Mean nearest-neighbour distance, density and density of states near the Fermi level of crystals that contain hafnium

The table lists the mean nearest-neighbour distance, density and density of states near the Fermi level of 17 crystals that contain hafnium, calculated with PBE+D3(BJ) in GPAW. The calculations do not produce the mean atomic mass. It follows from the formula.

| crystal | structure | mean atomic mass (u) | mean nearest-neighbour distance (Å) | density (g/cm³) | DOS within 0.2 eV of the Fermi level (states/eV per atom) |
|---|---|---|---|---|---|
| HfNbS4 | P2/m | 66.6 | 2.49 | 5.613 | 0.39 |
| ZrHfTaS6 | Cm | 71.4 | 2.50 | 5.804 | 0.31 |
| HfReSe2S2 | P3m1 | 97.8 | 2.51 | 7.877 | 0.53 |
| HfWSe2S2 | P3m1 | 97.4 | 2.52 | 7.877 | 0.16 |
| HfTaSe2S2 | Pm | 96.9 | 2.53 | 7.637 | 0.34 |
| HfPt2Se6 | P-3m1 | 115.8 | 2.57 | 8.936 | 0.13 |
| HfSnSe2S2 | Cm | 86.5 | 2.58 | 6.012 | 0.18 |
| HfMoTeSe3 | P3m1 | 106.5 | 2.63 | 7.848 | 0.39 |
| Hf2VTe3Se3 | P3m1 | 114.2 | 2.68 | 7.648 | 0.43 |
| HfSnSe4 | C2/m | 102.2 | 2.69 | 6.754 | 0.23 |
| ZrHf2Te2Se4 | C2/m | 113.3 | 2.71 | 7.253 | 0.17 |
| HfSnTeSe3 | Cm | 110.3 | 2.72 | 6.852 | 0.28 |
| Hf3Te2Se4 | P-3m1 | 123.0 | 2.74 | 7.970 | 0.21 |
| HfSnTe2Se2 | Pm | 118.4 | 2.74 | 6.923 | 0.26 |
| HfPtTe4 | P2/m | 147.3 | 2.77 | 9.127 | 0.38 |
| Hf2Te3Se | P3m1 | 136.5 | 2.82 | 8.142 | 0.29 |
| ZrHfTiTe6 | P3m1 | 120.4 | 2.83 | 7.379 | 0.38 |

Of all entries, ZrHfTiTe6 has the largest mean nearest-neighbour distance, at 2.83 Å, and HfNbS4 the smallest mean nearest-neighbour distance, at 2.49 Å. As a rule, the mean atomic mass is higher where the mean nearest-neighbour distance is larger. The tendency does not hold for HfSnSe4 and HfPt2Se6. Although HfSnSe4 has a larger mean nearest-neighbour distance (2.69 Å against 2.57 Å), its mean atomic mass is lower than that of HfPt2Se6 (102.2 u against 115.8 u).